In this exercise we examine 14 films with (100) faces that contain nitrogen. The table reports their surface energy, electron affinity, minimum direct gap and ionisation energy, each calculated with PBEsol as implemented in the unnamed code.

| crystal | crystal structure | film | surface energy (J/m²) | electron affinity (eV) | minimum direct gap (eV) | ionisation energy (eV) |
|---|---|---|---|---|---|---|
| Ga5AsP3N(100) | Imm2 | 3.8 Å | 0.6 | 4.4 | 0.57 | 5.0 |
| Zn2GaNO2(100) | Cmc2_1 | 9.6 Å | 0.9 | 4.2 | 1.47 | 5.7 |
| TaZn2N3(100) | Cmc2_1 | 9.7 Å | 1.1 | 3.6 | 2.42 | 5.8 |
| YSc2InN4(100) | I-4m2 | 6.9 Å | 1.1 | 2.9 | 0.87 | 3.8 |
| AlB2PN2(100) | Imm2 | 5.1 Å | 1.5 | 4.6 | 0.86 | 5.2 |
| Sc2GaN3(100) | Cmc2_1 | 10.7 Å | 1.6 | 1.9 | 1.06 | 3.0 |
| Mg2SiSnN4(100) | I-4 | 4.7 Å | 1.6 | 3.6 | 1.04 | 4.4 |
| MgGeN2(100) | Pna2_1 | 8.3 Å | 1.7 | 3.5 | 1.44 | 4.9 |
| SiGeN2O(100) | P2_1 | 14.4 Å | 1.7 | 3.8 | 3.13 | 6.8 |
| Sc4AlN5(100) | I4/m | 3.5 Å | 1.8 | 2.4 | 1.46 | 3.9 |
| GaAlN2(100) | P-4m2 | 11.0 Å | 2.2 | 3.7 | 2.23 | 5.7 |
| AlGa2N3(100) | Imm2 | 4.7 Å | 2.2 | 4.1 | 1.51 | 5.5 |
| YAl4N5(100) | C2/m | 13.0 Å | 2.6 | 5.1 | 0.67 | 5.3 |
| Al2GaInN4(100) | I-4 | 6.8 Å | 2.6 | 4.6 | 0.45 | 4.8 |

The 6 crystals that contain aluminium have a mean surface energy of 2.1 J/m², the others one of 1.3 J/m². For these crystals, knowing the surface energy tells us little about the electron affinity.